### Table of effective electron mass, mean nearest-neighbour distance, band gap and density for crystals of four elements

The following table gives effective electron mass, mean nearest-neighbour distance, band gap and density for 11 crystals of four elements. Each value is a calculated one. The method is PBEsol, and the program is the unnamed code.

| crystal | structure | electron mass (mₑ) | mean nearest-neighbour distance (Å) | band gap (eV) | density (g/cm³) |
|---|---|---|---|---|---|
| Na3LiNb4O12 | C2 | 3.36 | 1.977 | 3.761 | 3.94 |
| Mg2GaAgTe4 | I-42m | 0.12 | 2.685 | 1.182 | 4.84 |
| SiGeSn2O8 | P2 | 0.23 | 1.852 | 2.038 | 6.39 |
| Lu3Ga4InO12 | R3 | 0.29 | 2.010 | 2.547 | 7.83 |
| NaLiAl2O4 | C222_1 | 0.45 | 1.849 | 4.056 | 2.65 |
| CaZnSi2O6 | C2/c | 0.40 | 1.735 | 4.146 | 3.86 |
| Y2AlGa2N5 | I-4m2 | 0.22 | 2.023 | 0.885 | 5.08 |
| B3SbAsP | Cm | 0.29 | 2.022 | 0.580 | 5.11 |
| Al3In2As2P3 | R3m | 0.36 | 2.428 | 0.821 | 3.94 |
| SiGe3N4O2 | P1 | 0.38 | 1.735 | 3.235 | 4.16 |
| AlGa4InN6 | R3 | 0.17 | 1.939 | 1.691 | 5.91 |

Of all crystals here, Na3LiNb4O12 has the largest effective electron mass, with 3.36 mₑ. At the other end is Mg2GaAgTe4, with 0.12 mₑ. Crystals with a larger effective electron mass mostly have a lower density. An exception is Lu3Ga4InO12. Its effective electron mass of 0.29 mₑ is larger than the 0.12 mₑ of Mg2GaAgTe4. Its density of 7.83 g/cm³ is higher than the 4.84 g/cm³ of Mg2GaAgTe4.